## A table of crystals that contain iron with their formation energy, mean nearest-neighbour distance and density

For 13 crystals that contain iron, the table gives the formation energy, mean nearest-neighbour distance and density. These are calculated values, obtained with r2SCAN in VASP 6.6.1.

```
crystal            formation energy (eV/atom)  mean nearest-neighbour distance (Å)  density (g/cm³)
Sc2TiFeO6 (Amm2)                        -3.07                               1.8752            2.915
CrFe2O4 (Imma)                          -1.90                               1.9478            5.172
Li3Fe3NiO8 (R-3m)                       -1.72                               1.9755            4.412
GeFe2O4 (spinel)                        -1.59                               1.8775            5.592
Sc6FeTe2 (P-62m)                        -0.64                               2.8174            4.935
ScFeCo (Imma)                           -0.29                               2.5755            6.212
FeSi (CsCl type)                        -0.28                               2.3626            6.864
FeP (NiAs type)                         -0.19                               2.2746            6.146
AlFe6Si (R-3m)                          -0.18                               2.4281            6.999
FeTe2 (Pnnm)                            -0.08                               2.5519            8.143
HfFe3 (R-3m)                             0.07                               2.5177           10.299
CdFe6Si (R-3m)                           0.08                               2.3952            7.832
Fe3GeC (Pm-3m)                           0.34                               2.0058            8.236
```

Crystals with a higher density mostly have a higher formation energy as well. CrFe2O4 and Li3Fe3NiO8 go against this. Although CrFe2O4 has the higher density of the two (5.172 g/cm³ and 4.412 g/cm³), its formation energy of -1.90 eV/atom is lower than the -1.72 eV/atom of Li3Fe3NiO8. Of all the crystals in the table, Fe3GeC has the highest formation energy, 0.34 eV/atom, and Sc2TiFeO6 the lowest, -3.07 eV/atom.